### Poisson's ratio and lattice parameter a of crystals of space group I-42m that contain arsenic

This table brings together 11 crystals of space group I-42m that contain arsenic and their Poisson's ratio and lattice parameter a. The numbers come from PET-OMAD-S calculations run in UPET 0.3.1.

```
crystal      Poisson's ratio  a (Å)
Ga4SbAs3              0.2437  5.778
Ga4SbAs2P             0.2455  5.721
Ga4AsP3               0.2561  5.493
GaAl3As4              0.2667  5.677
Al4SbAs2P             0.2682  5.743
Al4BiSb2As            0.2740  6.071
Al8Bi2SbAs5           0.2766  5.872
Al4SbAsP2             0.2773  5.688
In4SbAs3              0.2928  6.199
In4SbAsP2             0.2939  6.082
In4SbAs2P             0.2969  6.152
```

- The Poisson's ratio and the lattice parameter a mostly go up together in this table: a higher Poisson's ratio usually comes with a larger lattice parameter a.
- GaAl3As4 goes against this: its Poisson's ratio is higher than that of Ga4SbAs3 (0.2667 against 0.2437), yet its lattice parameter a is smaller (5.677 Å against 5.778 Å).
- The series Al4SbAs2P 0.2682, Ga4SbAs2P 0.2455, In4SbAs2P 0.2969 changes only one element, each time to the next one down the group, but the Poisson's ratio goes up at some steps and down at others.